**Calculated density and volume per atom of crystals of three elements**

The table lists the density and volume per atom of 10 crystals of three elements, calculated with WC in SIESTA 5.4.2. Mean atomic masses are given for reference and were obtained from the formulae, not from the calculations.

| crystal | density (g/cm³) | mean atomic mass (u) | volume per atom (Å³) |
|---|---|---|---|
| Nb7MoN8 (P2/m) | 8.419 | 53.6 | 10.581 |
| HgGeH6 (Fm-3m) | 4.782 | 34.9 | 12.121 |
| CoNiSi4 (Pmmn) | 4.977 | 38.3 | 12.788 |
| Nb2GeSe (Imm2) | 7.932 | 84.4 | 17.660 |
| LiLaO2 (P6_3/mmc) | 4.159 | 44.5 | 17.751 |
| Cd5Se4S (I-4m2) | 5.406 | 91.0 | 27.953 |
| Ge2SnTe3 (Immm) | 6.298 | 107.8 | 28.421 |
| Mg3TeSe2 (P3m1) | 3.449 | 59.7 | 28.766 |
| SnPb3Te4 (Pm-3m) | 7.793 | 156.3 | 33.311 |
| Cd3PbTe4 (P-43m) | 5.938 | 131.9 | 36.872 |

On the whole, the volume per atom is larger where the mean atomic mass is higher, although the tendency is not strict. An exception is seen for Nb7MoN8 and CoNiSi4: Nb7MoN8 has the higher mean atomic mass of the two (53.6 u against 38.3 u), yet its volume per atom is smaller (10.581 Å³ against 12.788 Å³). For Cd3PbTe4, a volume per atom of 36.872 Å³ is obtained, the largest in the table. The smallest, 10.581 Å³, is obtained for Nb7MoN8. A mean volume per atom of 31.843 Å³ is obtained for the 4 crystals that contain tellurium, compared with 16.476 Å³ for the rest.